### Crystals of two elements, calculated elastic constant C13, elastic constant C33 and mean nearest-neighbour distance

For 11 crystals of two elements, the elastic constant C13, elastic constant C33 and mean nearest-neighbour distance were calculated with WC using SIESTA. The results are given below.

| crystal | C13 (GPa) | C33 (GPa) | mean nearest-neighbour distance (Å) |
|---|---|---|---|
| AlSb (wurtzite) | 27.76 | 112.19 | 2.68 |
| MgS3 (P-42_1m) | -0.27 | 20.75 | 2.22 |
| InBi (P4/nmm) | 31.40 | 41.45 | 3.13 |
| Li3P (P6_3/mmc) | 3.26 | 101.60 | 2.49 |
| CdS (wurtzite) | 53.78 | 105.18 | 2.51 |
| MgTe (NiAs type) | 28.43 | 98.20 | 2.98 |
| GaSb (wurtzite) | 23.23 | 106.95 | 2.66 |
| SrO (NiAs type) | 34.08 | 242.53 | 2.55 |
| SrTe2 (I4/mcm) | 22.16 | 54.24 | 3.03 |
| ZnSe (wurtzite) | 36.23 | 118.11 | 2.46 |
| NbSi2 (I4/mmm) | 103.68 | 400.94 | 2.68 |

The elastic constant C33 and the mean nearest-neighbour distance show no clear relation in this table. The largest mean nearest-neighbour distance in the table belongs to InBi, at 3.13 Å. The smallest mean nearest-neighbour distance belongs to MgS3, at 2.22 Å.